# Table of volume per atom and density for crystals of two elements

The table below lists the volume per atom and density of 16 crystals of two elements, calculated with PBE in VASP. The mean atomic mass column is derived from the formula of each crystal, not calculated.

```
crystal              mean atomic mass (u)  volume per atom (Å³)  density (g/cm³)
Cd2Sn (R-3m)                        114.5                  25.1              7.6
Ge3P2 (P-3m1)                        56.0                  19.4              4.8
TlB2 (I4/mmm)                        75.3                  14.1              8.9
Mg2S (Immm)                          26.9                  29.6              1.5
Hf4N (Im-3m)                        145.6                  18.6             13.0
Sb2Se3 (P6_3/mmc)                    96.1                  29.1              5.5
Na3H8 (Fm-3m)                         7.0                  17.3              0.7
K3W (Fm-3m)                          75.3                  40.0              3.1
TbW (P6/mmm)                        171.4                  21.8             13.0
Al4H (R-3m)                          21.8                  21.5              1.7
La2Os (CdI2 type)                   156.0                  34.1              7.6
ScAl2 (cubic Laves)                  33.0                  18.2              3.0
Mo3H (P6/mmm)                        72.2                  15.2              7.9
CuRu2 (cubic Laves)                  88.6                  14.9              9.9
Li2H (I4_1/amd)                       5.0                  11.7              0.7
Be3Sn (I4/mmm)                       36.4                  13.0              4.7
```

Of the crystals in the table, 4 contain hydrogen. Their mean density is 2.8 g/cm³, against 6.9 g/cm³ for the others. In general, the higher the mean atomic mass, the higher the density, although the trend is not strict. The trend does not hold for every pair. La2Os has the higher mean atomic mass (156.0 u against 88.6 u), yet its density is lower than that of CuRu2 (7.6 g/cm³ against 9.9 g/cm³). The volume per atom of La2Os is 34.1 Å³, that of CuRu2 is 14.9 Å³. This difference outweighs the heavier atoms of La2Os, and so La2Os is less dense than CuRu2.

It is known that PBE usually overestimates volumes slightly. The densities are then slightly too low.